Films that contain nitrogen: electron affinity, minimum direct gap and ionisation energy

The table covers 8 films that contain nitrogen. For each one it lists the electron affinity, minimum direct gap and ionisation energy, as calculated in GPAW 26.7.0 with PBEsol+D3. The crystal structures were relaxed beforehand with a different method, PBEsol.

<table>
<tr><th>crystal</th><th>crystal structure</th><th>film</th><th>electron affinity (eV)</th><th>minimum direct gap (eV)</th><th>ionisation energy (eV)</th></tr>
<tr><td>MgZnNF(11-20)</td><td>P-6m2</td><td>7.0 Å</td><td>3.2</td><td>1.60</td><td>4.590</td></tr>
<tr><td>AlGaAsN(11-20)</td><td>P3m1</td><td>5.3 Å</td><td>4.6</td><td>0.82</td><td>5.102</td></tr>
<tr><td>GaN(110)</td><td>zinc blende</td><td>4.8 Å</td><td>4.3</td><td>1.84</td><td>5.627</td></tr>
<tr><td>AlGaPN(11-20)</td><td>P3m1</td><td>3.5 Å</td><td>3.2</td><td>2.50</td><td>5.676</td></tr>
<tr><td>Ge2SiN4(010)</td><td>P2_1/m</td><td>7.6 Å</td><td>4.9</td><td>1.03</td><td>5.909</td></tr>
<tr><td>Al5GaN6(10-10)</td><td>P31m</td><td>14.1 Å</td><td>2.9</td><td>2.99</td><td>5.918</td></tr>
<tr><td>Ge3N4(0001)</td><td>P6_3/m</td><td>4.6 Å</td><td>5.6</td><td>0.47</td><td>6.043</td></tr>
<tr><td>ZnGeN2(010)</td><td>Pna2_1</td><td>9.6 Å</td><td>4.4</td><td>1.70</td><td>6.111</td></tr>
</table>

A larger minimum direct gap usually goes with a smaller electron affinity in this table. This is a tendency, and it has exceptions. A counterexample is GaN(110), which has a larger minimum direct gap than MgZnNF(11-20) (1.84 eV against 1.60 eV) and still an electron affinity that is larger (4.3 eV against 3.2 eV). If we sort the table by minimum direct gap, Al5GaN6(10-10) comes out on top with 2.99 eV and Ge3N4(0001) at the bottom with 0.47 eV.